Density and mean nearest-neighbour distance of crystals that contain tungsten

For 9 crystals that contain tungsten, the density and mean nearest-neighbour distance given here were calculated with CHGNet 0.3.0, using the chgnet package.

```
crystal     structure  density (g/cm³)  mean nearest-neighbour distance (Å)
Ba3WO6            R-3            5.963                               2.1810
W4Mo3N7         P-6m2           12.854                               2.1891
W2MoSi6          C222            8.568                               2.5606
VW               Cmmm           13.069                               2.6383
V2W3C2N3           Pm           12.187                               2.1375
WSiO4            Pmmm            7.464                               1.8491
Ti3WPb3O12         R3            5.425                               1.9173
NiWSi            Amm2           11.953                               2.4290
TiV2WO8            Pm            5.774                               1.9184
```

The density and the mean nearest-neighbour distance tend to rise together: a higher density usually comes with a larger mean nearest-neighbour distance. W4Mo3N7 goes against this trend. Its density is higher than that of W2MoSi6, 12.854 g/cm³ against 8.568 g/cm³. Yet its mean nearest-neighbour distance is smaller, 2.1891 Å against 2.5606 Å.